We calculated the elastic constant C11, mean nearest-neighbour distance and maximum zone-centre phonon frequency without LO shift of 10 crystals that contain scandium with MACE-MPA-0, running the calculations in MACE. The table gathers the results. The mean atomic mass was not calculated in the usual sense. You can get it from the formula alone.

```
crystal,C11 (GPa),mean atomic mass (u),mean nearest-neighbour distance (Å),"max. phonon at Γ, no LO shift (cm⁻¹)"
ScInB4N6 (P3m1),421,24,1.64,1085.2
ScGa3O6 (P-3m1),275,35,1.98,652.8
LuScIn2O6 (P-3m1),237,55,2.14,590.8
LaScNb2O8 (I-4),207,41,1.98,765.2
Sc10Si3Ge3 (P-62m),186,47,2.76,297.5
ScAlO3 (R-3c),178,24,1.93,731.5
Sc2PdSnO6 (P-6m2),170,41,2.06,645.5
ScCu2PS2 (I4/mmm),112,45,2.42,323.6
ScPtSn2 (P4/mmm),101,119,3.03,199.1
ScZn2Ni (Heusler),83,59,2.68,227.5
```

Of all the crystals listed, ScInB4N6 has the highest elastic constant C11 and ScZn2Ni the lowest elastic constant C11, with 421 GPa and 83 GPa. In this table, maximum zone-centre phonon frequency without LO shift and elastic constant C11 tend to move in the same direction, with a higher maximum zone-centre phonon frequency without LO shift in most cases pairing with a higher elastic constant C11. The trend breaks for ScAlO3 and LuScIn2O6: ScAlO3 has a higher maximum zone-centre phonon frequency without LO shift (731.5 cm⁻¹, against 590.8 cm⁻¹ for LuScIn2O6), but the elastic constant C11 of ScAlO3 is lower, at 178 GPa against 237 GPa.